## Films with (001) faces that contain oxygen: minimum direct gap, electron affinity and ionisation energy

In the following table, 10 films with (001) faces that contain oxygen are compared by their minimum direct gap, electron affinity and ionisation energy. These values come from calculations with HSE06@PBE in GPAW. For the relaxation of the crystal structures, PBEsol was used, a different method from the one behind these values.

```
crystal      crystal structure    film  minimum direct gap (eV)  electron affinity (eV)  ionisation energy (eV)
Na2SO4(001)               Fddd  15.4 Å                     6.67                    1.72                    8.38
HfO2(001)               rutile   4.8 Å                     4.11                    1.85                    5.96
SiGeO4(001)             P2_1/c   7.0 Å                     4.83                    3.69                    8.52
SiO2(001)             P4_12_12  15.8 Å                     5.74                    3.76                    9.47
PbGeO3(001)               C2/m   6.7 Å                     3.02                    3.77                    6.73
MoPbO4(001)             I4_1/a   9.0 Å                     3.92                    3.87                    7.64
LiInO2(001)           I4_1/amd   7.0 Å                     3.06                    4.10                    6.42
YGaO3(001)                C2/m  12.0 Å                     3.46                    4.33                    7.79
Ga2O3(001)                C2/m  11.3 Å                     2.87                    5.32                    8.17
GeO2(001)             P4_12_12   9.0 Å                     3.80                    5.64                    9.43
```

The electron affinity and the minimum direct gap tend to move in opposite directions, so a larger electron affinity usually comes with a smaller minimum direct gap. GeO2(001) and PbGeO3(001) go against this tendency. GeO2(001) has the larger electron affinity of the two (5.64 eV against 3.77 eV), but its minimum direct gap (3.80 eV) is larger than that of PbGeO3(001) (3.02 eV). SiO2(001) and HfO2(001) also go against the tendency. Although SiO2(001) has a larger electron affinity than HfO2(001), at 3.76 eV versus 1.85 eV, the minimum direct gap of SiO2(001) is larger, with 5.74 eV against 4.11 eV for HfO2(001).